The maximum gap near the Fermi level and maximum atomic spin moment of antimony-doped crystals from calculation

The 6 antimony-doped crystals in the table were treated with PBE+D3(BJ) in GPAW 26.7.0, and their maximum gap near the Fermi level and maximum atomic spin moment are given as calculated.

```
crystal,crystal structure,defect,max. gap near the Fermi level (eV),max. spin moment of an atom (μB)
ZnCl2,P4_2/nmc,"Sb-doped, cell of 24 atoms",1.9,0.33
BeBr2,Ibam,"Sb-doped, cell of 30 atoms",1.9,0.31
SiS2,Ibam,"Sb-doped, cell of 36 atoms",1.1,0.30
WMoSeS3,P3m1,"Sb-doped, cell of 24 atoms",0.6,0.20
NbSeSBr2,C2/m,"Sb-doped, cell of 30 atoms",0.4,0.30
WMo3S8,P-6m2,"Sb-doped, cell of 48 atoms",0.2,0.19
```

Crystals with a larger maximum gap near the Fermi level tend to have a larger maximum atomic spin moment as well. Compared with Sb-doped NbSeSBr2, Sb-doped WMoSeS3 has a larger maximum gap near the Fermi level (0.6 eV against 0.4 eV) but a smaller maximum atomic spin moment (0.20 μB against 0.30 μB), contrary to the trend.